Each row of the table below is one of 7 sheets that contain tellurium. The columns give the ionisation energy, electron affinity and band gap, which we calculated with revTPSS in VASP. All structures had been relaxed with PBEsol before we ran the calculations described here.

| crystal | ionisation energy (eV) | electron affinity (eV) | band gap (eV) |
|---|---|---|---|
| BiAsTeSe2 | 5.57 | 4.82 | 0.75 |
| ScBiTeSe2 | 5.93 | 5.04 | 0.90 |
| CrGeTe3 | 4.86 | 4.61 | 0.26 |
| CrSnTe3 | 4.79 | 4.57 | 0.22 |
| GaTe | 5.38 | 3.73 | 1.65 |
| Ge4Te2SeS | 4.13 | 3.26 | 0.88 |
| BiSbTeSe2 | 5.62 | 4.66 | 0.96 |

As a rule, a larger electron affinity went along with a higher ionisation energy in this table. The rule was a tendency, and it had exceptions. The trend breaks for BiAsTeSe2 and BiSbTeSe2. Although the electron affinity of BiAsTeSe2 is larger (4.82 eV, compared with 4.66 eV for BiSbTeSe2), the ionisation energy of BiAsTeSe2 is lower (5.57 eV, compared with 5.62 eV). The mean electron affinity was 4.84 eV for the 3 crystals that contain bismuth and 4.04 eV for all the others.